Minimum direct gap, ionisation energy and electron affinity of films with (001) faces

The following table gathers the minimum direct gap, ionisation energy and electron affinity of 7 films with (001) faces. All values come from calculations with PBEsol, carried out in Quantum ESPRESSO 7.5. The starting point for these calculations was a set of structures already relaxed with PBE.

| crystal | crystal structure | film | minimum direct gap (eV) | ionisation energy (eV) | electron affinity (eV) |
|---|---|---|---|---|---|
| KF(001) | rock salt | 8.1 Å | 5.245 | 6.037 | 0.792 |
| KNaTe(001) | Pnma | 18.8 Å | 1.800 | 3.592 | 1.792 |
| MgF2(001) | rutile | 10.8 Å | 6.045 | 7.881 | 1.836 |
| ZrO2(001) | I4_1/amd | 5.4 Å | 3.635 | 5.944 | 2.467 |
| SnSe(001) | rock salt | 6.0 Å | 0.682 | 4.246 | 3.564 |
| Hg2As3I(001) | C2/c | 4.2 Å | 1.414 | 5.121 | 3.885 |
| CdSe2(001) | Pa-3 | 13.5 Å | 0.760 | 4.976 | 4.447 |

The table suggests that the ionisation energy generally follows the minimum direct gap: crystals whose minimum direct gap is larger mostly have an ionisation energy that is higher too. KNaTe(001) is one case that doesn't fit. Its minimum direct gap of 1.800 eV is larger than the 0.760 eV of CdSe2(001). Its ionisation energy of 3.592 eV is lower than the 4.976 eV of CdSe2(001). Of the crystals in the table, MgF2(001) has the highest ionisation energy, 7.881 eV, and KNaTe(001) the lowest, 3.592 eV.